The table below gives the density of states near the Fermi level and work function of 11 films with (001) faces, as calculated with PW91 in VASP 6.6.1. All structures used here were first relaxed with PBE.

```
crystal	crystal structure	film	DOS within 0.2 eV of the Fermi level (states/eV per atom)	work function (eV)
Au(001)	bcc	8.3 Å	0.319	4.961
NbC(001)	rock salt	11.2 Å	0.375	3.721
MgAl2Cu(001)	Cmcm	7.1 Å	0.375	3.959
GaW4S8(001)	F-43m	14.7 Å	0.485	4.701
Ta3Si4Ge2(001)	C2	20.0 Å	0.561	4.356
AlNi(001)	Pmmn	5.1 Å	0.563	3.860
MoSiGe(001)	Cmcm	11.6 Å	0.571	4.254
Ni3Sn4(001)	C2/m	5.1 Å	0.748	4.383
Fe2Ni(001)	I4/mmm	16.6 Å	0.914	4.653
TiSe(001)	Pnma	12.5 Å	1.206	4.031
Co5Ni2(001)	–	12 Å, Ni at the surface	1.313	4.812
```

The largest work function in the table belongs to Au(001) (4.961 eV). The smallest is that of NbC(001) (3.721 eV). The values of the density of states near the Fermi level and those of the work function vary independently of one another, as far as this table shows.